Work function and density of states near the Fermi level, computed for films with (001) faces that contain nickel

The table below lists work function and density of states near the Fermi level for 16 films with (001) faces that contain nickel, all calculated with PBEsol in GPAW.

```
crystal         crystal structure                     film  work function (eV)  DOS within 0.2 eV of the Fermi level (states/eV per atom)
Fe3NiPd(001)                    –  13 Å, Pd at the surface                 4.7                                                        0.8
Ni3PdSi4(001)                   –  11 Å, Pd at the surface                 4.6                                                        0.3
Al2CoNi(001)                 P2_1                    4.6 Å                 4.4                                                        0.9
Ni(001)                       fcc                   15.6 Å                 5.1                                                        1.6
Ta2NiPdB4(001)                  –   8 Å, Pd at the surface                 5.1                                                        0.5
Ni2PdSb4(001)                C2/m                   15.9 Å                 4.6                                                        0.5
NiPt3Ru(001)                    –  14 Å, Ni at the surface                 4.6                                                        1.3
TiNi2Si3(001)                   –   8 Å, Ti at the surface                 3.8                                                        0.8
AlNiRu(001)                  Cmcm                    7.5 Å                 4.7                                                        1.0
Ni3PtSi4(001)                   –  11 Å, Pt at the surface                 4.7                                                        0.3
FeNi2Cu(001)                    –   9 Å, Cu at the surface                 5.0                                                        0.9
TiNiSi2(001)                    –  10 Å, Ti at the surface                 3.6                                                        0.7
Co3NiSi4(001)                   –   9 Å, Ni at the surface                 4.8                                                        0.5
Ni3Cu2O5(001)                   –  10 Å, Cu at the surface                 4.4                                                        0.6
VNi2H3(001)                     –   11 Å, V at the surface                 4.3                                                        0.6
Ni2SiGe(001)               P2_1/m                   11.3 Å                 4.5                                                        0.4
```

A mean density of states near the Fermi level of 0.5 states/eV per atom holds for the 6 crystals that contain silicon. For the remaining crystals it is 0.9 states/eV per atom. No clear relation between work function and density of states near the Fermi level appears in this table.